The substitution energy and maximum gap near the Fermi level shown here for 9 magnesium-doped crystals were not measured but calculated, with PBEsol as implemented in Quantum ESPRESSO.

```json
[
  {"crystal": "SrTiO3", "crystal structure": "cubic perovskite", "defect": "Mg-doped, cell of 35 atoms", "substitution energy (eV)": 3.3, "max. gap near the Fermi level (eV)": 1.88},
  {"crystal": "GaAl3N4", "crystal structure": "Pm", "defect": "Mg-doped, cell of 32 atoms", "substitution energy (eV)": 3.3, "max. gap near the Fermi level (eV)": 3.35},
  {"crystal": "NaHF2", "crystal structure": "I4/mcm", "defect": "Mg-doped, cell of 32 atoms", "substitution energy (eV)": 2.3, "max. gap near the Fermi level (eV)": 6.36},
  {"crystal": "LiAlO2", "crystal structure": "P4_12_12", "defect": "Mg-doped, cell of 32 atoms", "substitution energy (eV)": 1.9, "max. gap near the Fermi level (eV)": 4.20},
  {"crystal": "AlP", "crystal structure": "wurtzite", "defect": "Mg-doped, cell of 36 atoms", "substitution energy (eV)": 1.2, "max. gap near the Fermi level (eV)": 1.82},
  {"crystal": "GaIn2P3", "crystal structure": "I-4m2", "defect": "Mg-doped, −1% biaxial strain in the (001) plane, cell of 30 atoms", "substitution energy (eV)": 0.5, "max. gap near the Fermi level (eV)": 0.94},
  {"crystal": "Zn2GaCuSe4", "crystal structure": "I-42m", "defect": "Mg-doped, cell of 32 atoms", "substitution energy (eV)": -0.6, "max. gap near the Fermi level (eV)": 0.49},
  {"crystal": "Cu2O", "crystal structure": "Pn-3m", "defect": "Mg-doped, cell of 24 atoms", "substitution energy (eV)": -1.5, "max. gap near the Fermi level (eV)": 0.56},
  {"crystal": "Ag2O", "crystal structure": "Cmme", "defect": "Mg-doped, +1.6% biaxial strain in the (110) plane, cell of 24 atoms", "substitution energy (eV)": -2.9, "max. gap near the Fermi level (eV)": 0.24}
]
```

On the whole, the substitution energy increased with the maximum gap near the Fermi level, so that crystals with a larger maximum gap near the Fermi level mostly had a higher substitution energy. This did not hold for Mg-doped LiAlO2 and Mg-doped SrTiO3. The maximum gap near the Fermi level of Mg-doped LiAlO2, 4.20 eV, exceeded that of Mg-doped SrTiO3, 1.88 eV, but the substitution energy of Mg-doped LiAlO2 was lower, at 1.9 eV against 3.3 eV. For the rest of the table the mean substitution energy was 0.2 eV, whereas for the 3 crystals that contain aluminium it was 2.1 eV.

The defects were treated as neutral, and their energies referred to atoms exchanged with the pure elements.